Using UPET at the PET-OMat-S level, the minimum optical phonon frequency and Young's modulus were computed for 9 crystals of three elements, and the table below reports them. The mean atomic mass is taken from the chemical formula and does not depend on the calculations.

```
crystal   structure  mean atomic mass (u)  min. optical phonon at Γ (cm⁻¹)  Young's modulus (GPa)
Ni2CuRu2       C2/m                 76.61                           139.87                    254
Hf4ZnAu        C2/m                162.72                            39.63                    139
Al4AuPd        Cccm                 68.55                            54.70                     74
AlGa2Sb3       P3m1                 88.62                            43.46                     72
FeNiPt2        Pmmm                126.17                            90.41                    286
CoPtSi2        Pmm2                 77.55                           126.92                    179
LiCo3C        Pm-3m                 39.15                           127.50                    215
Nb4V2C3       P-3m1                 56.62                            32.07                    175
ReMoO6         P4mm                 47.27                            80.50                    221
```

Comparing the columns shows that a higher Young's modulus mostly accompanies a higher minimum optical phonon frequency, even if the pattern has exceptions. The comparison between Al4AuPd and Nb4V2C3 departs from this pattern, since Al4AuPd has the higher minimum optical phonon frequency, 54.70 cm⁻¹ against 32.07 cm⁻¹, while its Young's modulus is lower, 74 GPa against 175 GPa. Of the crystals in the table, FeNiPt2 has the highest Young's modulus, at 286 GPa, and AlGa2Sb3 the lowest Young's modulus, at 72 GPa.